What follows is a table of 8 crystals of the WC type. The density, lattice parameter c and mean nearest-neighbour distance in it were calculated at the OFR2 level with VASP. The mean atomic mass isn't a calculated result. It follows directly from the chemical formula.

| crystal | density (g/cm³) | c (Å) | mean nearest-neighbour distance (Å) | mean atomic mass (u) |
|---|---|---|---|---|
| TiN | 5.291 | 2.701 | 2.14 | 30.9 |
| ScN | 4.226 | 2.810 | 2.27 | 29.5 |
| MoN | 9.095 | 2.840 | 2.18 | 55.0 |
| WN | 16.113 | 2.892 | 2.19 | 98.9 |
| InN | 8.158 | 2.917 | 2.36 | 64.4 |
| HfTe | 11.119 | 3.833 | 2.87 | 153.0 |
| ZrTe | 7.678 | 3.853 | 2.90 | 109.4 |
| YTe | 6.279 | 4.006 | 3.08 | 108.3 |

In this set, YTe has the largest lattice parameter c, 4.006 Å, and TiN the smallest, 2.701 Å. Looking down the columns, crystals with a larger lattice parameter c usually also show a larger mean nearest-neighbour distance. For MoN and ScN, the lattice parameter c is 2.840 Å and 2.810 Å, and the mean nearest-neighbour distance is 2.18 Å and 2.27 Å. Here the crystal with the larger lattice parameter c has the smaller mean nearest-neighbour distance, against the tendency. Averaged over the 3 crystals that contain tellurium, the lattice parameter c comes to 3.897 Å, compared with 2.832 Å for the remaining ones.